Computed electron affinity and band gap for sheets that contain arsenic

Below are calculated values for 10 sheets that contain arsenic. The table gives the electron affinity and band gap, computed with HSE06@PBE in GPAW. All structures come from an earlier relaxation with PBE+D3(BJ).

```
crystal               form  electron affinity (eV)  band gap (eV)
BiAsN2F2      single layer                   3.369          3.322
AsPS3             4 layers                   3.627          2.567
SbAsI6        single layer                   3.693          2.695
As2Se3            3 layers                   3.791          1.673
AsPO4         single layer                   3.886          6.146
SbAsTe2Se     single layer                   3.908          1.055
As2Te3            4 layers                   4.176          0.729
As4Se3S3      single layer                   4.176          1.445
Bi2SbAsTe5Se  single layer                   4.268          0.920
CaAsTe3           2 layers                   4.495          1.406
```

In general, a larger band gap goes with a smaller electron affinity. AsPO4 and AsPS3 break the tendency. With 6.146 eV, AsPO4 has a larger band gap than AsPS3, which has 2.567 eV. Yet the electron affinity of AsPO4, 3.886 eV, is larger than that of AsPS3, 3.627 eV. Of the crystals in the table, 4 contain tellurium. They average 1.027 eV in band gap. The remaining crystals average 2.975 eV.